Crystals that contain chlorine: calculated band gaps

The band gaps in this table belong to 14 crystals that contain chlorine and result from calculations with PBE0@PBE in GPAW 26.7.0. The structures come from an earlier relaxation with PBE, not with the method used here. The column with the mean atomic mass follows from the formula and does not depend on the calculations.

```
crystal                    band gap (eV)  mean atomic mass (u)
CdHg3Sb4S8Cl4 (Pm)                   2.7                 79.97
Cd3HgSb4S8Cl4 (Pm)                   2.9                 71.16
SrPbCl4 (R-3m)                       6.0                 72.77
Sr2ClF3 (R3m)                        8.0                 44.61
ZnGaS2Cl (P2/m)                      2.5                 46.93
Na6BrCl5 (Cmmm)                      6.8                 32.92
YCl3 (P6_3/m)                        6.2                 48.81
Cs4TaBiCl12 (R-3m)                   3.0                 74.83
KCdCl3 (cubic perovskite)            3.7                 51.57
K5ICl4 (P4/mmm)                      5.5                 46.42
Cs2AgSbCl6 (Fm-3m)                   3.1                 70.81
LiCl (zinc blende)                   8.0                 21.20
NaLiBrCl (R3m)                       6.4                 36.32
NaCl (P6_3/mmc)                      6.8                 29.22
```

The mean atomic mass and the band gap mostly move in opposite directions: where the mean atomic mass is higher, the band gap is usually smaller. Compare SrPbCl4 and ZnGaS2Cl: the mean atomic mass is 72.77 u for SrPbCl4 and 46.93 u for ZnGaS2Cl, while the band gap is 6.0 eV and 2.5 eV. So SrPbCl4 has the higher mean atomic mass but a larger band gap.

Compare ZnGaS2Cl with K5ICl4. Their mean atomic masses almost match, at 46.93 u and 46.42 u, while their band gaps differ clearly, at 2.5 eV and 5.5 eV. The 3 crystals that contain sulfur have a mean band gap of 2.7 eV. The others average 5.8 eV.

Not every crystal here is known to exist. Calculations of this kind do not show which ones can be made.